For 10 films that contain arsenic we computed the ionisation energy and minimum direct gap with PBE in GPAW, and the results are collected in the table.

| crystal | crystal structure | film | ionisation energy (eV) | minimum direct gap (eV) |
|---|---|---|---|---|
| Mg2Sn2BiAs3(11-20) | – | 9 Å, Bi at the surface | 4.585 | 0.37 |
| Ga2InSb2As(11-20) | P3m1 | 6.6 Å | 4.792 | 0.61 |
| In2AsP(110) | I-42d | 12.9 Å | 5.015 | 0.73 |
| As2Te2S(010) | C2/m | 7.7 Å | 5.118 | 0.79 |
| In5AsP4(100) | Imm2 | 6.4 Å | 5.151 | 0.84 |
| AlIn4As5(010) | Cm | 4.3 Å | 5.201 | 1.65 |
| AlIn2As2P(010) | Cm | 4.2 Å | 5.380 | 1.84 |
| Al2GaAs2P(010) | Cm | 4.0 Å | 5.496 | 2.13 |
| Ge15As2N18(0001) | – | 8 Å, As at the surface | 5.503 | 0.95 |
| BeGeAsP(11-20) | R3m | 3.8 Å | 5.570 | 1.43 |

If you compare two crystals from the table, the one with the higher ionisation energy usually also has the larger minimum direct gap. Compare Ge15As2N18(0001) with AlIn4As5(010). Although Ge15As2N18(0001) has a higher ionisation energy (5.503 eV versus 5.201 eV), its minimum direct gap is smaller (0.95 eV versus 1.65 eV).

The mean minimum direct gap is 1.87 eV among the 3 crystals that contain aluminium and 0.82 eV among the rest. With nearly equal ionisation energy (5.496 eV and 5.503 eV), Al2GaAs2P(010) and Ge15As2N18(0001) still end up with quite different values of the minimum direct gap, 2.13 eV and 0.95 eV. Among these crystals, Mg2Sn2BiAs3(11-20) has the smallest minimum direct gap, 0.37 eV, while Al2GaAs2P(010) has the largest minimum direct gap, 2.13 eV.